## Mean nearest-neighbour distance, density of states near the Fermi level and work function across films with (0001) faces

For this table we took 8 films with (0001) faces and ran PBEsol calculations in the unnamed plane-wave code to get their mean nearest-neighbour distance, density of states near the Fermi level and work function.

| crystal | crystal structure | film | mean nearest-neighbour distance (Å) | DOS within 0.2 eV of the Fermi level (states/eV per atom) | work function (eV) |
|---|---|---|---|---|---|
| Cu(0001) | hcp | 8.2 Å | 2.5030 | 0.4 | 4.9 |
| BaMo3Te3(0001) | P6_3/m | 9.1 Å | 2.7752 | 0.4 | 3.5 |
| InAuSn(0001) | R-3m | 22.9 Å | 2.8391 | 0.4 | 4.2 |
| GaFe6Sn(0001) | – | 8 Å, Ga at the surface | 2.4782 | 0.8 | 4.8 |
| PaPt3(0001) | P6_3/mmc | 7.5 Å | 2.8286 | 1.0 | 4.3 |
| Ti4Al3(0001) | – | 11 Å, Al at the surface | 2.7133 | 1.0 | 4.4 |
| RhRu(0001) | – | 9 Å, Rh at the surface | 2.6010 | 1.2 | 5.2 |
| Pd2Rh(0001) | CdI2 type | 20.2 Å | 2.6922 | 1.9 | 5.2 |

As a tendency rather than a strict rule, the crystals with the larger work functions had the smaller mean nearest-neighbour distances. An exception we marked was Pd2Rh(0001). Its work function of 5.2 eV was larger than the 4.8 eV of GaFe6Sn(0001), but its mean nearest-neighbour distance of 2.6922 Å came out larger than the 2.4782 Å of GaFe6Sn(0001).